The following table holds 11 crystals that contain gallium. For each of them the effective electron mass and effective hole mass were calculated with revPBE+D3(BJ), and the program used was CP2K. The atomic positions and cell shapes come from an earlier relaxation with PBEsol.

```
crystal     structure  electron mass (mₑ)  hole mass (mₑ)
Al3GaInSb5       Imm2               0.061             0.1
Al3GaInAs5       Imm2               0.080             0.2
GaInN2             Cm               0.076             0.2
AlGa2In2P5        R3m               0.116             0.2
Al4GaAs4P         R3m               0.146             0.2
Al3GaInP5        Imm2               0.380             0.3
LiGaTeS           R3m               0.283             0.3
SrGa2As2       P2_1/c               0.326             0.6
Al4GaInN6        P3m1               0.341             0.8
AlGaIn2S6       P-6m2               0.094             0.8
La2AlGaO6        I4/m               0.517             1.2
```

- The effective electron mass is largest for La2AlGaO6, at 0.517 mₑ, and smallest for Al3GaInSb5, at 0.061 mₑ.
- On the whole, the effective electron mass is larger where the effective hole mass is larger, although this is a tendency and not a strict rule.
- One exception: AlGaIn2S6 has a larger effective hole mass than Al3GaInP5 (0.8 mₑ against 0.3 mₑ), while its effective electron mass is smaller (0.094 mₑ against 0.380 mₑ).
- Along Al3GaInP5 0.380 mₑ, Al3GaInAs5 0.080 mₑ, Al3GaInSb5 0.061 mₑ, where a single element moves down its group, the effective electron mass decreases steadily.